Table: bulk moduli for crystals of two elements

The table below lists the bulk moduli of 17 crystals of two elements, which I calculated with Hartree–Fock in the unnamed code. One column differs from the others: the mean atomic mass is given by the formula, not by the calculations.

```json
[
  {"crystal": "AuZn", "structure": "CsCl type", "bulk modulus (GPa)": 81, "mean atomic mass (u)": 131.18},
  {"crystal": "PdIn", "structure": "CsCl type", "bulk modulus (GPa)": 100, "mean atomic mass (u)": 110.62},
  {"crystal": "ZnTe", "structure": "zinc blende", "bulk modulus (GPa)": 44, "mean atomic mass (u)": 96.49},
  {"crystal": "PtAl2", "structure": "fluorite", "bulk modulus (GPa)": 131, "mean atomic mass (u)": 83.01},
  {"crystal": "PbF2", "structure": "fluorite", "bulk modulus (GPa)": 65, "mean atomic mass (u)": 81.73},
  {"crystal": "AlSb", "structure": "zinc blende", "bulk modulus (GPa)": 60, "mean atomic mass (u)": 74.37},
  {"crystal": "LiI", "structure": "rock salt", "bulk modulus (GPa)": 16, "mean atomic mass (u)": 66.92},
  {"crystal": "CuZn", "structure": "CsCl type", "bulk modulus (GPa)": 53, "mean atomic mass (u)": 64.46},
  {"crystal": "InN", "structure": "zinc blende", "bulk modulus (GPa)": 163, "mean atomic mass (u)": 64.41},
  {"crystal": "RuAl", "structure": "CsCl type", "bulk modulus (GPa)": 226, "mean atomic mass (u)": 64.03},
  {"crystal": "ZrN", "structure": "rock salt", "bulk modulus (GPa)": 276, "mean atomic mass (u)": 52.62},
  {"crystal": "NaBr", "structure": "rock salt", "bulk modulus (GPa)": 18, "mean atomic mass (u)": 51.45},
  {"crystal": "SrF2", "structure": "fluorite", "bulk modulus (GPa)": 68, "mean atomic mass (u)": 41.87},
  {"crystal": "FeAl", "structure": "CsCl type", "bulk modulus (GPa)": 77, "mean atomic mass (u)": 41.41},
  {"crystal": "CoSi2", "structure": "fluorite", "bulk modulus (GPa)": 190, "mean atomic mass (u)": 38.37},
  {"crystal": "K2O", "structure": "antifluorite", "bulk modulus (GPa)": 32, "mean atomic mass (u)": 31.40},
  {"crystal": "Na2S", "structure": "antifluorite", "bulk modulus (GPa)": 28, "mean atomic mass (u)": 26.01}
]
```

At one end of the range in bulk modulus stands ZrN with 276 GPa, at the other LiI with 16 GPa. Knowing the mean atomic mass of a crystal in this table tells us little about its bulk modulus. I would single out CuZn and InN: close in mean atomic mass (64.46 u, 64.41 u), clearly apart in bulk modulus (53 GPa, 163 GPa).